### On the density and lattice parameter a of crystals of space group P6/mmm that contain gold

The following table holds calculated density and lattice parameter a for 7 crystals of space group P6/mmm that contain gold. The calculations used LDA and were run in SIESTA 5.4.2. The column of mean atomic mass follows from the chemical formula and was not calculated.

```
crystal,mean atomic mass (u),density (g/cm³),a (Å)
Ni3AuSn2,101.74,10.7,5.13
BaAu5,187.03,14.6,5.68
NaAu5,167.97,14.2,5.48
RbAu5,178.39,14.1,5.71
NbAu2,162.28,16.3,4.60
SrAu5,178.75,14.5,5.56
KAu5,170.66,13.8,5.63
```

With 5.71 Å, RbAu5 has the largest lattice parameter a of all, while the lattice parameter a of NbAu2, 4.60 Å, is the smallest in the table. The lattice parameter a and the mean atomic mass mostly rise together: crystals with a larger lattice parameter a usually show a higher mean atomic mass.

Ni3AuSn2 and NbAu2 go against this tendency: Ni3AuSn2 has the larger lattice parameter a of the two (5.13 Å against 4.60 Å), yet its mean atomic mass, 101.74 u, is lower than that of NbAu2, 162.28 u. Along NaAu5 5.48 Å, KAu5 5.63 Å, RbAu5 5.71 Å, where a single element moves down its group, the lattice parameter a grows at every step.